For 19 crystals that contain tantalum, the elastic constant C44 and Poisson's ratio were calculated with PBEsol. The calculations were performed with the unnamed plane-wave code, and the results are collected in the table.

| crystal | C44 (GPa) | Poisson's ratio |
|---|---|---|
| Ta2WCN2 (P3m1) | 264 | 0.219 |
| Zr2TaC2N (P3m1) | 205 | 0.227 |
| TaV2CN2 (P3m1) | 198 | 0.231 |
| Ta2Nb2CN3 (P3m1) | 229 | 0.238 |
| Ta2MoC3 (P-3m1) | 263 | 0.248 |
| TaWMoP3 (P3m1) | 200 | 0.254 |
| ZrTi2TaN4 (P4mm) | 126 | 0.261 |
| ZrHf2TaN4 (I-4m2) | 114 | 0.268 |
| Ta2N (P-31m) | 175 | 0.280 |
| TaSiC2 (P6_3mc) | 55 | 0.300 |
| Ta2Al5Pt (P4/mmm) | 57 | 0.319 |
| TaNi6Si4 (P-6m2) | 108 | 0.328 |
| Ta5RuW4 (P4/mmm) | 87 | 0.337 |
| TaWGe (P3m1) | 78 | 0.339 |
| Ta6V7 (R-3m) | 57 | 0.375 |
| TaMo2SiC4 (P3m1) | 68 | 0.379 |
| BaTaS3 (P6_3/mmc) | 2 | 0.381 |
| TaNbAg2 (P4/mmm) | 96 | 0.392 |
| TaNbGe (P3m1) | 78 | 0.395 |

In general, a higher elastic constant C44 is accompanied by a lower Poisson's ratio. One deviation from the trend is found when TaNbAg2 is compared with TaSiC2: with a higher elastic constant C44 (96 GPa against 55 GPa), TaNbAg2 nevertheless has a Poisson's ratio that is higher (0.392 against 0.300).

Whether every one of these crystals can be synthesised cannot be determined from such calculations, and some are known only as hypothetical structures.